Calculated densities of states near the Fermi level of crystals that contain oxygen

In this table you will find 12 crystals that contain oxygen. I computed their densities of states near the Fermi level with PBE, running SIESTA. The crystal structures had been relaxed beforehand with a different method, LDA. Unlike the other values, the mean atomic mass follows from the chemical formula and not from the calculations.

| crystal | structure | mean atomic mass (u) | DOS within 0.2 eV of the Fermi level (states/eV per atom) |
|---|---|---|---|
| BaLaFe2O6 | Fm-3m | 48.4 | 0.313 |
| TaSnPb2O6 | P4/mmm | 81.0 | 0.347 |
| TaNb2PbO6 | Amm2 | 67.0 | 0.260 |
| SrCaRu2O6 | I-42m | 42.6 | 0.862 |
| Sr2NbSnO6 | P4/mmm | 48.3 | 0.396 |
| HfMoCO | P3m1 | 75.6 | 0.383 |
| Ba2TaRuO6 | P4/mmm | 65.3 | 0.371 |
| LuTi2BiO6 | P4/mmm | 57.6 | 0.587 |
| CaRu2PbO6 | I-42m | 54.5 | 0.692 |
| BaCaRu2O6 | I-42m | 47.6 | 0.820 |
| La2AlRuO6 | Fm-3m | 50.2 | 0.422 |
| IrWO4 | Cmmm | 73.3 | 0.270 |

- I find the highest density of states near the Fermi level for SrCaRu2O6, at 0.862 states/eV per atom, and the lowest for TaNb2PbO6, at 0.260 states/eV per atom.
- As a rough rule, the higher the mean atomic mass, the lower the density of states near the Fermi level, with some exceptions.
- I would point to TaSnPb2O6 and TaNb2PbO6 as a case that goes against this. Although TaSnPb2O6 has the higher mean atomic mass (81.0 u, compared with 67.0 u), its density of states near the Fermi level (0.347 states/eV per atom) is higher than that of TaNb2PbO6 (0.260 states/eV per atom).
- HfMoCO and BaLaFe2O6 break the tendency too. I get a higher mean atomic mass for HfMoCO (75.6 u, compared with 48.4 u for BaLaFe2O6), but the density of states near the Fermi level of HfMoCO is higher, at 0.383 states/eV per atom compared with 0.313 states/eV per atom.